Below you will find 19 crystals of space group Cc, each with its Young's modulus, transverse speed of sound, formation energy and longitudinal speed of sound as calculated in SevenNet with SevenNet-0.

```json
[
  {"crystal": "Li2SnTe3", "Young's modulus (GPa)": 17.2, "transverse speed of sound (km/s)": 1.216, "formation energy (eV/atom)": -0.59, "longitudinal speed of sound (km/s)": 2.4},
  {"crystal": "SrCaInPd2", "Young's modulus (GPa)": 37.6, "transverse speed of sound (km/s)": 1.502, "formation energy (eV/atom)": -0.69, "longitudinal speed of sound (km/s)": 3.4},
  {"crystal": "GaIn2Sb3", "Young's modulus (GPa)": 34.7, "transverse speed of sound (km/s)": 1.554, "formation energy (eV/atom)": -0.12, "longitudinal speed of sound (km/s)": 3.2},
  {"crystal": "AlGaTeSeS", "Young's modulus (GPa)": 31.9, "transverse speed of sound (km/s)": 1.827, "formation energy (eV/atom)": -0.70, "longitudinal speed of sound (km/s)": 3.1},
  {"crystal": "Al2TeSeS", "Young's modulus (GPa)": 33.0, "transverse speed of sound (km/s)": 1.982, "formation energy (eV/atom)": -0.86, "longitudinal speed of sound (km/s)": 3.3},
  {"crystal": "GaCdCuS3", "Young's modulus (GPa)": 58.2, "transverse speed of sound (km/s)": 2.208, "formation energy (eV/atom)": -0.58, "longitudinal speed of sound (km/s)": 4.5},
  {"crystal": "Li2GeS3", "Young's modulus (GPa)": 31.6, "transverse speed of sound (km/s)": 2.244, "formation energy (eV/atom)": -0.90, "longitudinal speed of sound (km/s)": 4.2},
  {"crystal": "TiSiP2O", "Young's modulus (GPa)": 37.4, "transverse speed of sound (km/s)": 2.285, "formation energy (eV/atom)": -1.05, "longitudinal speed of sound (km/s)": 4.3},
  {"crystal": "Hf3Ge3N8", "Young's modulus (GPa)": 116.2, "transverse speed of sound (km/s)": 2.501, "formation energy (eV/atom)": -0.79, "longitudinal speed of sound (km/s)": 4.9},
  {"crystal": "GaIn2P3", "Young's modulus (GPa)": 73.7, "transverse speed of sound (km/s)": 2.520, "formation energy (eV/atom)": -0.27, "longitudinal speed of sound (km/s)": 4.7},
  {"crystal": "Na4GeO3", "Young's modulus (GPa)": 46.8, "transverse speed of sound (km/s)": 2.562, "formation energy (eV/atom)": -1.48, "longitudinal speed of sound (km/s)": 4.5},
  {"crystal": "Hf2SiN4", "Young's modulus (GPa)": 203.9, "transverse speed of sound (km/s)": 2.976, "formation energy (eV/atom)": -1.40, "longitudinal speed of sound (km/s)": 5.6},
  {"crystal": "AlInO3", "Young's modulus (GPa)": 98.4, "transverse speed of sound (km/s)": 3.043, "formation energy (eV/atom)": -2.23, "longitudinal speed of sound (km/s)": 5.8},
  {"crystal": "Ge3Sn3N8", "Young's modulus (GPa)": 138.2, "transverse speed of sound (km/s)": 3.115, "formation energy (eV/atom)": 0.09, "longitudinal speed of sound (km/s)": 5.9},
  {"crystal": "SiGeSnO6", "Young's modulus (GPa)": 119.1, "transverse speed of sound (km/s)": 3.272, "formation energy (eV/atom)": -2.00, "longitudinal speed of sound (km/s)": 5.7},
  {"crystal": "WMoN2", "Young's modulus (GPa)": 373.5, "transverse speed of sound (km/s)": 3.375, "formation energy (eV/atom)": -0.38, "longitudinal speed of sound (km/s)": 6.7},
  {"crystal": "Zr2SiN4", "Young's modulus (GPa)": 178.6, "transverse speed of sound (km/s)": 3.651, "formation energy (eV/atom)": -1.27, "longitudinal speed of sound (km/s)": 6.9},
  {"crystal": "TiSiN2O", "Young's modulus (GPa)": 107.5, "transverse speed of sound (km/s)": 3.826, "formation energy (eV/atom)": -1.77, "longitudinal speed of sound (km/s)": 7.7},
  {"crystal": "AlGaInN3", "Young's modulus (GPa)": 213.0, "transverse speed of sound (km/s)": 3.849, "formation energy (eV/atom)": -0.62, "longitudinal speed of sound (km/s)": 7.0}
]
```

- Of the crystals in the table, AlGaInN3 has the highest transverse speed of sound (3.849 km/s) and Li2SnTe3 the lowest transverse speed of sound (1.216 km/s).
- There is a tendency for a higher longitudinal speed of sound to go with a higher transverse speed of sound. It is a tendency, not a strict rule.
- Compare SrCaInPd2 with AlGaTeSeS: the longitudinal speed of sound is 3.4 km/s for SrCaInPd2 and 3.1 km/s for AlGaTeSeS, so SrCaInPd2 has the higher longitudinal speed of sound. Even so, its transverse speed of sound of 1.502 km/s is lower than the 1.827 km/s of AlGaTeSeS.
- Among the 7 crystals that contain nitrogen, the transverse speed of sound averages 3.328 km/s, while the other crystals average 2.185 km/s.